**Computed volume per atom, longitudinal speed of sound and shear modulus for crystals that contain tantalum**

Below are 11 crystals that contain tantalum. For each one the table gives the volume per atom, longitudinal speed of sound and shear modulus, as calculated with MACE-MPA-0 in MACE.

| crystal | structure | volume per atom (Å³) | longitudinal speed of sound (km/s) | shear modulus (GPa) |
|---|---|---|---|---|
| TiTaB2 | P4/mmm | 11.84 | 7.00 | 145.4 |
| ZrTaN2 | P-3m1 | 11.62 | 6.53 | 121.4 |
| Ta3Nb2P5 | Cm | 15.48 | 5.98 | 111.6 |
| TaNbMo2 | P2/m | 16.81 | 5.57 | 78.3 |
| TaW2Mo | P2/m | 16.49 | 5.46 | 121.3 |
| Ta3Cr5 | P4/mmm | 14.23 | 5.43 | 83.2 |
| RbLiTaNbO6 | R3m | 13.49 | 5.29 | 36.8 |
| Li5TaS5 | C2/m | 18.45 | 5.01 | 24.0 |
| Ti3Ta2CuPt4 | P4mm | 15.64 | 4.54 | 74.6 |
| Ta5Nb | P-3m1 | 18.29 | 3.95 | 31.7 |
| Ta12Ga3Ge | Fm-3 | 16.67 | 3.77 | 71.6 |

For volume per atom, the extremes are Li5TaS5 (18.45 Å³), with the largest value, and ZrTaN2 (11.62 Å³), with the smallest value. A larger volume per atom mostly comes with a lower shear modulus in this table, though not in every case. Exceptions exist. Take TaW2Mo: its volume per atom, 16.49 Å³, is larger than that of RbLiTaNbO6, 13.49 Å³. Yet its shear modulus, 121.3 GPa, is higher than that of RbLiTaNbO6, 36.8 GPa. Despite nearly matching volume per atom (16.49 Å³ for TaW2Mo, 16.67 Å³ for Ta12Ga3Ge), the two differ clearly in shear modulus, with 121.3 GPa and 71.6 GPa.